Crystals of two elements compared by density of states near the Fermi level and maximum atomic spin moment

The table below lists the density of states near the Fermi level and maximum atomic spin moment of 10 crystals of two elements, all calculated with PW91 in VASP 6.6.1. The structures themselves come from an earlier relaxation with PBE.

```
crystal            DOS within 0.2 eV of the Fermi level (states/eV per atom)  max. spin moment of an atom (μB)
Fe7Ni (Im-3m)                                                           1.05                              2.50
Fe2Ni (I4/mmm)                                                          0.82                              2.48
Au7Mo (Im-3m)                                                           0.53                              2.65
CrAu4 (I4/m)                                                            0.51                              3.57
VAg3 (Cu3Au type)                                                       0.70                              2.62
CoIr (R-3m)                                                             1.47                              1.36
FeB (Pnma)                                                              0.82                              1.19
Fe4Co3 (R-3m)                                                           1.24                              2.50
FeAu7 (Im-3m)                                                           0.81                              2.94
CoRu (Cmmm)                                                             1.42                              0.79
```

CoIr tops the list for density of states near the Fermi level with 1.47 states/eV per atom, while CrAu4 comes last with 0.51 states/eV per atom. Where the density of states near the Fermi level is higher, the maximum atomic spin moment is mostly smaller.

Not every pair fits. With a density of states near the Fermi level of 1.24 states/eV per atom, Fe4Co3 is ahead of FeB at 0.82 states/eV per atom, but its maximum atomic spin moment of 2.50 μB is larger than the 1.19 μB of FeB. The 3 crystals that contain cobalt have a mean density of states near the Fermi level of 1.38 states/eV per atom, the others one of 0.75 states/eV per atom. FeB and FeAu7 have nearly the same density of states near the Fermi level, 0.82 states/eV per atom and 0.81 states/eV per atom, but clearly different maximum atomic spin moments: 1.19 μB and 2.94 μB.